Computed values for crystals of space group C2: maximum zone-centre phonon frequency without LO shift and minimum optical phonon frequency

Calculations with MACE-MPA-0+D3(BJ), carried out in MACE 0.3.16, give the maximum zone-centre phonon frequency without LO shift and minimum optical phonon frequency of the 15 crystals of space group C2 listed below. Do not count the mean atomic mass among the results. You can work it out from the formula.

| crystal | max. phonon at Γ, no LO shift (cm⁻¹) | mean atomic mass (u) | min. optical phonon at Γ (cm⁻¹) |
|---|---|---|---|
| CsCuH2O2 | 3556.2 | 38.4 | −102.16 |
| RbCuH2O2 | 3542.2 | 30.5 | −81.63 |
| KCuH2O2 | 3511.8 | 22.8 | −72.55 |
| NaCuH2O2 | 3460.9 | 20.1 | 65.22 |
| Si3SnO8 | 1122.7 | 27.6 | 74.27 |
| HfSi4GeO12 | 1105.8 | 30.9 | 46.95 |
| LiInP2O6 | 1000.9 | 28.0 | −148.65 |
| InAgP2O6 | 966.6 | 38.1 | −56.95 |
| Hf2CO6 | 960.4 | 51.7 | 68.19 |
| LaNb2AlO8 | 787.5 | 40.0 | 88.37 |
| LaScNb2O8 | 777.1 | 41.5 | 115.92 |
| YScN2 | 627.4 | 40.5 | 162.29 |
| AuSbP2Se6 | 424.5 | 85.5 | −46.70 |
| Al2Au2SeS3 | 416.4 | 77.9 | −36.73 |
| SiPbCl6 | 374.2 | 56.0 | −42.34 |

The mean atomic mass and the maximum zone-centre phonon frequency without LO shift tend to move in opposite directions in this table. A crystal with a higher mean atomic mass will most often have a lower maximum zone-centre phonon frequency without LO shift. A few may break the pattern. The trend does not hold for every pair. Compare CsCuH2O2 with Si3SnO8. The mean atomic mass of CsCuH2O2 is 38.4 u, that of Si3SnO8 is 27.6 u. But the maximum zone-centre phonon frequency without LO shift of CsCuH2O2 is higher, at 3556.2 cm⁻¹ against 1122.7 cm⁻¹. In this table, 4 crystals contain copper. Their mean maximum zone-centre phonon frequency without LO shift is 3517.8 cm⁻¹. The remaining crystals average 778.5 cm⁻¹. A word on signs. The table lists imaginary phonon frequencies as negative values. Any such value tells us that this form of the structure is not stable.